Summary of maximum shift of a host atom and outward shift of the neighbours for silicon vacancies

Using SevenNet with SevenNet-l3i5, we calculated the maximum shift of a host atom and outward shift of the neighbours of 10 silicon vacancies. The table summarizes the values.

```
crystal    crystal structure                                                               defect  max. shift of a host atom (Å)  mean outward shift of neighbours (Å)
SiGeO4                  P2_1                                         Si vacancy, cell of 23 atoms                            0.5                                  -0.2
CoNi3Si8               Pm-3m                                         Si vacancy, cell of 23 atoms                            0.1                                   0.0
Si2GeN4                I-42d                                         Si vacancy, cell of 27 atoms                            0.1                                   0.1
Si5Sn                   P3m1                           Si vacancy (site 1 of 5), cell of 23 atoms                            0.4                                  -0.2
Co3NiSi8                R-3m                           Si vacancy (site 4 of 4), cell of 35 atoms                            0.1                                   0.0
SiGe4                   Imm2                                         Si vacancy, cell of 29 atoms                            2.0                                  -0.5
Si5Ge                   P3m1                           Si vacancy (site 3 of 5), cell of 23 atoms                            0.8                                   0.5
PtSi                    Pnma  Si vacancy, −2% biaxial strain in the (001) plane, cell of 31 atoms                            0.2                                   0.0
HfMoSi2C4               P3m1                           Si vacancy (site 1 of 2), cell of 31 atoms                            0.4                                   0.3
CoNiSi4                 R-3m                           Si vacancy (4-fold site), cell of 23 atoms                            0.1                                   0.0
```

Knowing the outward shift of the neighbours of a crystal in this table says little about its maximum shift of a host atom. At the upper end of the outward shift of the neighbours values is the Si vacancy in Si5Ge, with 0.5 Å. At the lower end is the Si vacancy in SiGe4, with -0.5 Å.